**Calculated electron affinity and minimum direct gap of sheets that contain selenium**

11 sheets that contain selenium are listed below with their electron affinity and minimum direct gap. All values were calculated with r2SCAN+D3(BJ) in VASP 6.6.1. The structures used here were first relaxed with PBE+D3(BJ).

```
crystal               form  electron affinity (eV)  minimum direct gap (eV)
P2Se3         single layer                   3.590                    2.275
GaSe              3 layers                   3.835                    1.714
Bi4Se3S3      single layer                   5.067                    1.619
SnSe2         single layer                   5.255                    1.393
Sn3Se2S4          2 layers                   5.224                    1.178
Bi2TeSe2          2 layers                   4.708                    0.994
As2Se3            2 layers                   4.385                    0.965
GeSn3Se8      single layer                   5.520                    0.755
Bi2Sb4Te3Se6      2 layers                   4.629                    0.747
InBiSe3           2 layers                   5.175                    0.738
Sb4Te4SeS         2 layers                   4.231                    0.590
```

The largest minimum direct gap belongs to P2Se3, at 2.275 eV. The smallest minimum direct gap belongs to Sb4Te4SeS, at 0.590 eV. In this set, the minimum direct gap is no guide to the electron affinity.